The table gives calculated values of the mean nearest-neighbour distance and surface energy for 12 films with (110) faces. The calculations were done in UPET with PET-OMAD-S.

| crystal | crystal structure | film | mean nearest-neighbour distance (Å) | surface energy (J/m²) |
|---|---|---|---|---|
| WB(110) | I4_1/amd | 6.6 Å | 2.0151 | 2.56 |
| WSi2(110) | I4/mmm | 6.9 Å | 2.5384 | 2.30 |
| TaAlO4(110) | I4_1md | 4.6 Å | 1.8378 | 1.21 |
| CdSiP2(110) | I-42d | 6.0 Å | 2.2820 | 0.83 |
| CdS(110) | rock salt | 5.7 Å | 2.6470 | 0.81 |
| InIrBi(110) | half-Heusler | 4.6 Å | 2.6450 | 0.79 |
| GePb(110) | zinc blende | 11.4 Å | 2.7466 | 0.58 |
| NaAuPb(110) | Fmmm | 7.3 Å | 2.9248 | 0.52 |
| PbSe(110) | rock salt | 11.0 Å | 2.9478 | 0.50 |
| ZnF2(110) | rutile | 13.6 Å | 1.9905 | 0.47 |
| Pb2SeS(110) | P4mm | 15.3 Å | 2.8524 | 0.24 |
| Rb3I2Br(110) | P4/mmm | 6.0 Å | 3.5435 | 0.13 |

On the whole, the mean nearest-neighbour distance tends to be smaller where the surface energy is higher. An exception is CdS(110): its surface energy is higher than that of ZnF2(110) (0.81 J/m² against 0.47 J/m²), yet its mean nearest-neighbour distance is larger (2.6470 Å against 1.9905 Å).

The highest surface energy is found for WB(110) and the lowest for Rb3I2Br(110), with values of 2.56 J/m² and 0.13 J/m². For the crystals that contain lead, 4 in total, the mean surface energy is 0.46 J/m². For the rest it is 1.14 J/m².